The table below lists the Debye temperature and density of 10 crystals that contain sulfur, and every value in it was calculated with MACE-MPA-0 in MACE 0.3.16.

| crystal | structure | elastic Debye temperature (K) | density (g/cm³) |
|---|---|---|---|
| Pb5Se4S | I4/mmm | 181.19 | 7.7 |
| PdSeS | P2_13 | 235.76 | 6.3 |
| Zr5Se3S | Cm | 300.49 | 6.1 |
| Zn5CdSeS5 | P3m1 | 297.71 | 4.3 |
| MgZn4S5 | I-4m2 | 337.36 | 3.6 |
| Li2ZnSnS4 | I-42m | 302.88 | 3.1 |
| AlAgSiS4 | I-4 | 283.34 | 3.1 |
| Al2S3 | R-3c | 527.74 | 2.8 |
| LiMg2InS4 | I-42m | 321.77 | 2.7 |
| BPSO3 | P1 | 614.28 | 2.5 |

In most cases, the crystal with the higher density of a pair is also the one whose Debye temperature is lower, so one property tends to fall as the other rises. The comparison of Zr5Se3S with AlAgSiS4 goes against the trend. Although Zr5Se3S has the higher density of the two, 6.1 g/cm³ rather than 3.1 g/cm³, its Debye temperature is higher: 300.49 K against 283.34 K.

If we sort the table by density, Pb5Se4S comes out on top with 7.7 g/cm³, and BPSO3 sits at the bottom with 2.5 g/cm³. The mean density is 6.1 g/cm³ for the 4 crystals that contain selenium and 3.0 g/cm³ for the crystals that remain.